I ran PBEsol calculations in GPAW for 10 selenium-doped crystals. The table gives their maximum gap near the Fermi level, substitution energy and maximum atomic spin moment.

```
crystal	crystal structure	defect	max. gap near the Fermi level (eV)	substitution energy (eV)	max. spin moment of an atom (μB)
BN	–	Se-doped, sheet, cell of 32 atoms	2.7	5.6	0.047
Ba2HF3	R3m	Se-doped, cell of 24 atoms	3.4	6.4	0.191
LiCl	rock salt	Se-doped, cell of 54 atoms	4.8	3.6	0.318
Cs2IBr	I4/mmm	Se-doped, −0.8% biaxial strain in the (001) plane, cell of 32 atoms	3.2	3.0	0.329
CsCl	CsCl type	Se-doped, cell of 32 atoms	4.0	3.4	0.343
CsI	rock salt	Se-doped, cell of 32 atoms	3.2	2.8	0.344
KCl	rock salt	Se-doped, cell of 32 atoms	3.8	3.6	0.350
KIF4	I4/mcm	Se-doped, cell of 24 atoms	1.7	0.1	0.366
Cs2ReCl6	Fm-3m	Se-doped, cell of 36 atoms	0.5	1.9	2.129
Rb2AgMoCl6	Fm-3m	Se-doped, cell of 30 atoms	0.6	1.6	2.285
```

Se-doped Ba2HF3 comes out with the highest substitution energy, 6.4 eV. At the other end is Se-doped KIF4, with 0.1 eV. Crystals with a larger maximum atomic spin moment mostly have a lower substitution energy. It is a tendency, not a strict rule. Se-doped KCl and Se-doped Cs2IBr go against this. Se-doped KCl has the larger maximum atomic spin moment, 0.350 μB against 0.329 μB. Yet its substitution energy is higher, 3.6 eV against 3.0 eV. Split the table by whether the crystals contain iodine. The 3 that do average 2.0 eV in substitution energy, the others 3.7 eV. The defects carry no charge. Their energies count atoms as exchanged with the pure elements.